**On the band gap and Debye temperature of crystals that contain indium**

Calculations with r2SCAN+rVV10 in the unnamed code yield the band gap and Debye temperature of 10 crystals that contain indium, which the table collects.

| crystal | structure | band gap (eV) | elastic Debye temperature (K) |
|---|---|---|---|
| InAgSe2 | I-42d | 0.4 | 163 |
| AlInBiAs | R3m | 0.0 | 223 |
| Al3In3Bi3As2P | Cm | 0.0 | 229 |
| In6SbAs2P3 | P31m | 0.3 | 258 |
| GaInAs2 | Amm2 | 0.4 | 290 |
| InNi | CsCl type | 0.0 | 302 |
| AlInS3 | R3c | 2.3 | 398 |
| AlInCu2O4 | P-3m1 | 1.0 | 438 |
| YGaInN3 | P3m1 | 1.7 | 463 |
| YAlInN3 | P3m1 | 2.0 | 572 |

As a tendency, the band gap is larger in those crystals whose Debye temperature is higher. The tendency does not hold for InNi and InAgSe2. Although InNi has a higher Debye temperature (302 K, compared with 163 K), its band gap is smaller: 0.0 eV against 0.4 eV. A mean band gap of 0.2 eV is found for the 4 crystals that contain arsenic, compared with 1.2 eV for the rest.